### Point defects in crystals that contain sulfur: distance to the site's neighbours and substitution energy

This memo covers 16 point defects in crystals that contain sulfur. Their distance to the site's neighbours and substitution energy were calculated with MACE 0.3.16 using MACE-MPA-0+D3(BJ), and the results are tabulated below.

| crystal | crystal structure | defect | mean distance to neighbours (Å) | substitution energy (eV) |
|---|---|---|---|---|
| BiSI | Pnma | Te-doped, cell of 24 atoms | 3.10 | 1.50 |
| HfSn2SeS5 | P3m1 | Sb-doped, cell of 36 atoms | 2.90 | 1.37 |
| MoTeS | P3m1 | Sb-doped, cell of 36 atoms | 2.76 | 0.53 |
| HfSeS | P-3m1 | Sn-doped, cell of 36 atoms | 2.70 | 3.56 |
| Cu2ZnSnS4 | I-4 | Se-doped, cell of 32 atoms | 2.66 | 2.83 |
| SnSeS | P3m1 | P-doped, cell of 27 atoms | 2.60 | 1.72 |
| ZnS | R3m | Cl-doped, cell of 24 atoms | 2.54 | 0.22 |
| Al4Te2SeS | P3m1 | Zn-doped, cell of 32 atoms | 2.51 | 0.45 |
| ZnHgTeS | Pmm2 | As-doped, cell of 32 atoms | 2.49 | 0.46 |
| SnS2 | CdI2 type | Ta-doped, cell of 27 atoms | 2.48 | -1.50 |
| Al4Se3S | P3m1 | Zn-doped, cell of 32 atoms | 2.43 | 0.73 |
| Mo4Te3S5 | P3m1 | P-doped, cell of 48 atoms | 2.41 | 1.52 |
| CuBS2 | I-42d | I-doped, cell of 32 atoms | 2.40 | 2.21 |
| Mo4SeS7 | Pm | Re-doped, cell of 24 atoms | 2.39 | 1.25 |
| WMoSe2S2 | P3m1 | Fe-doped, cell of 24 atoms | 2.36 | 2.07 |
| SiS2 | Ibam | O-doped, cell of 36 atoms | 1.69 | -2.39 |

The substitution energy shows no clear dependence on the distance to the site's neighbours in these results. Te-doped BiSI shows the largest distance to the site's neighbours in the table, at 3.10 Å, whilst O-doped SiS2 shows the smallest, at 1.69 Å.

The defects carry no charge, and the energies quoted assume atoms are exchanged with the pure elements.